Below are the band gap, mean nearest-neighbour distance and density of 12 crystals that contain oxygen. All values were calculated with PBEsol in VASP.

| crystal | band gap (eV) | mean nearest-neighbour distance (Å) | density (g/cm³) |
|---|---|---|---|
| HfRuSn2O6 (Fm-3m) | 0.00 | 2.1359 | 7.98 |
| VCr2O6 (Cmmm) | 0.00 | 1.8830 | 4.90 |
| SrTiAl2O6 (P4/mmm) | 0.38 | 1.9604 | 4.83 |
| CdSnO2 (I4mm) | 0.65 | 2.1667 | 6.07 |
| AlGa3Cu4O8 (C2/m) | 1.18 | 1.8774 | 6.00 |
| Sr2TaBiO6 (Pmm2) | 1.76 | 2.0886 | 6.59 |
| TiO2 (P2_1/c) | 2.23 | 1.9136 | 4.62 |
| Y4Hf3TiO14 (R-3m) | 2.93 | 2.0710 | 7.06 |
| Zn2Te3O8 (C2/c) | 3.22 | 1.9394 | 5.65 |
| LiTaO3 (Cmcm) | 3.65 | 1.9033 | 5.61 |
| NaLi3C2O6 (C2/m) | 4.27 | 1.5538 | 2.19 |
| YHO2 (Pmn2_1) | 4.97 | 1.4623 | 4.50 |

- At the top of the range in density stood HfRuSn2O6 with 7.98 g/cm³, and at the bottom NaLi3C2O6 with 2.19 g/cm³.
- Where the density was higher, the mean nearest-neighbour distance was usually larger too.
- One exception was AlGa3Cu4O8: its density was higher than that of SrTiAl2O6 (6.00 g/cm³ against 4.83 g/cm³), yet its mean nearest-neighbour distance was smaller (1.8774 Å against 1.9604 Å).